Using VASP 6.6.1, the gap between filled and empty levels and defect formation energy of 7 oxygen interstitials were calculated with PBEsol. The results are tabulated below.

| crystal | crystal structure | defect | gap between filled and empty levels (eV) | defect formation energy (eV) |
|---|---|---|---|---|
| Ge | P6_3/mmc | O interstitial, +1.2% biaxial strain in the (0001) plane, cell of 37 atoms | 0.000 | -1.574 |
| ScFeBi2O6 | R3 | O interstitial, cell of 31 atoms | 0.000 | 1.236 |
| Zn3CdSn2O8 | Pm | O interstitial, cell of 29 atoms | 0.654 | 1.379 |
| LiAlO2 | P4_12_12 | O interstitial, cell of 33 atoms | 3.841 | 1.474 |
| Cd2SnO4 | Pbam | O interstitial, cell of 29 atoms | 0.219 | 1.627 |
| ScGa2InO6 | R3 | O interstitial, cell of 41 atoms | 2.458 | 1.811 |
| ZnF2 | P4_2/mnm | O interstitial, cell of 25 atoms | 3.123 | 2.789 |

In general, the gap between filled and empty levels is larger where the defect formation energy is higher. An exception is seen for the O interstitial in ScGa2InO6 and the O interstitial in LiAlO2: the O interstitial in ScGa2InO6 has the higher defect formation energy of the two (1.811 eV against 1.474 eV), yet its gap between filled and empty levels is smaller (2.458 eV against 3.841 eV).

The defects are neutral, and their energies are given for atoms exchanged with the pure elements.